Below are 12 crystals that contain gallium. For each one, UPET calculations at the PET-OMAD-S level give the formation energy, mean nearest-neighbour distance and density shown.

| crystal | formation energy (eV/atom) | mean nearest-neighbour distance (Å) | density (g/cm³) |
|---|---|---|---|
| Al2GaP2N (I-4m2) | −0.6050 | 2.15 | 3.38 |
| Ga6Sb2As3P (Cm) | −0.0056 | 2.57 | 6.22 |
| AlGa4In3Sb8 (Pm) | −0.0855 | 2.68 | 5.47 |
| Al4GaIn2BN8 (Cm) | −0.7802 | 1.83 | 4.95 |
| Ga5In2P7 (R3m) | −0.3185 | 2.38 | 4.37 |
| Al2Ga3InSb6 (P3m1) | −0.1010 | 2.67 | 5.17 |
| Ga2In3As5 (Cm) | −0.2295 | 2.53 | 5.50 |
| Sc5GaN6 (P-6m2) | −1.6671 | 2.11 | 4.09 |
| Al3GaAs2N2 (R3m) | −0.4539 | 2.07 | 4.27 |
| Ga4SbP3 (R3m) | −0.2835 | 2.38 | 4.66 |
| Ga4InP5 (Imm2) | −0.3524 | 2.37 | 4.32 |
| MgGa2SiAs4 (Ama2) | −0.2514 | 2.40 | 4.40 |

The mean nearest-neighbour distance ranges from 1.83 Å for Al4GaIn2BN8 up to 2.68 Å for AlGa4In3Sb8. In general, a larger mean nearest-neighbour distance goes with a higher formation energy in this table. Compare Al2GaP2N and Al3GaAs2N2: the mean nearest-neighbour distance is 2.15 Å for Al2GaP2N and 2.07 Å for Al3GaAs2N2, while the formation energy is −0.6050 eV/atom and −0.4539 eV/atom. So Al2GaP2N has the larger mean nearest-neighbour distance but a lower formation energy.

The results do not show whether all of these crystals can be made. Some are known only from calculations.